Effective electron mass and density of crystals of space group Pmn2_1

Below are effective electron mass and density of 17 crystals of space group Pmn2_1. All values were calculated with PBE in Quantum ESPRESSO.

```
crystal,electron mass (mₑ),density (g/cm³)
GaAlSb2,0.03,4.71
GaAlAs2,0.06,4.33
MnCdS2,0.10,4.00
InHO2,0.23,5.90
In2PCl,0.24,4.73
GaAlN2,0.25,4.62
SnSiO4,0.28,5.71
NaBiSeS,0.32,5.64
In2SeS,0.32,5.17
Ga2SeS,0.36,4.10
ZrGeO4,0.38,5.52
Li3BiO4,0.53,4.93
CsTlPb2Br6,0.57,5.31
WSnO5,0.74,6.26
HfWO5,0.76,7.17
CdPbSe2,1.10,6.77
Sc2HfPbO6,2.81,7.45
```

Crystals with a higher density mostly have a larger effective electron mass, with some exceptions. Compare InHO2 and Ga2SeS. InHO2 has a higher density (5.90 g/cm³ vs 4.10 g/cm³), but its effective electron mass is smaller: 0.23 mₑ vs 0.36 mₑ. Density is highest for Sc2HfPbO6 (7.45 g/cm³) and lowest for MnCdS2 (4.00 g/cm³).